For 9 crystals that contain copper, the densities of states near the Fermi level were calculated with LDA, using Quantum ESPRESSO, and are given below. Structural relaxation had been done beforehand with PBE. No calculation was needed for the mean atomic mass, which followed from the formula.

| crystal | structure | DOS within 0.2 eV of the Fermi level (states/eV per atom) | mean atomic mass (u) |
|---|---|---|---|
| ZrCu2Au | Heusler | 0.60 | 103.82 |
| Al2CoCu | P4/mmm | 0.52 | 44.11 |
| Ni3Cu3Sn2 | R-3m | 0.44 | 75.52 |
| In3CuSn | Cm | 0.42 | 105.34 |
| Cu2As | P4/nmm | 0.36 | 67.34 |
| CaCuGeSe3 | P-6 | 0.36 | 68.86 |
| ZrCdCu2 | Heusler | 0.36 | 82.68 |
| Cu3Ag2PdSn2 | Pm | 0.30 | 93.78 |
| Cu3Ag3Sn2 | Pm | 0.29 | 93.96 |

The density of states near the Fermi level and the mean atomic mass appeared unrelated across the table.